## Table of refractive index and band gap, crystals that contain titanium

Calculated refractive index and band gap for 7 crystals that contain titanium follow. Method: PBEsol, program: Quantum ESPRESSO.

```
crystal,structure,long-wavelength refractive index,band gap (eV)
BaTiF6,R-3m,1.6,4.530
Sr2ZrTiO6,Fm-3m,2.3,2.446
Sr2ZrTiO6,I4/m,2.3,2.705
ZrHf2TiO8,P1,2.3,2.935
ZrTiO4,I-4m2,2.4,2.251
SrTiO3,I4/mcm,2.5,1.970
BaTiO3,cubic perovskite,2.6,1.787
```

In most pairs of crystals, the one with the higher refractive index has the smaller band gap. The highest refractive index in the table belongs to BaTiO3 (2.6), the lowest to BaTiF6 (1.6).